The minimum direct gaps reported here for 10 crystals that contain tellurium are calculated values. I obtained them with HSE06@PBE, as implemented in GPAW 26.7.0, and list them in the table. For the geometries, I used structures relaxed beforehand with a different method, PBE. The mean atomic mass is given for reference and comes from the chemical formula, not from any calculation.

| crystal | structure | mean atomic mass (u) | minimum direct gap (eV) |
|---|---|---|---|
| TeO2 | P4_32_12 | 53.20 | 4.0 |
| K2Te | antifluorite | 68.60 | 2.8 |
| Ca4TeCI2 | C2/m | 69.22 | 1.8 |
| Li3AsTe4 | I-42m | 75.77 | 1.3 |
| MgZnTe2 | Pmc2_1 | 86.22 | 2.3 |
| Rb3NbTe4 | I-42m | 107.46 | 2.4 |
| ZnCd2Te3 | Cm | 112.17 | 1.3 |
| YInTe3 | Cc | 117.31 | 1.3 |
| LiBiTe2 | R-3m | 117.78 | 1.5 |
| BiSbTe3 | Pmc2_1 | 142.71 | 1.0 |

The calculated minimum direct gap is smallest for BiSbTe3, with 1.0 eV, and largest for TeO2, with 4.0 eV. On the whole, the mean atomic mass falls as the minimum direct gap rises: where the minimum direct gap is larger, the mean atomic mass is mostly lower. This does not hold for Rb3NbTe4 and Ca4TeCI2. Although Rb3NbTe4 has the larger minimum direct gap (2.4 eV against 1.8 eV), its mean atomic mass (107.46 u) is higher than that of Ca4TeCI2 (69.22 u).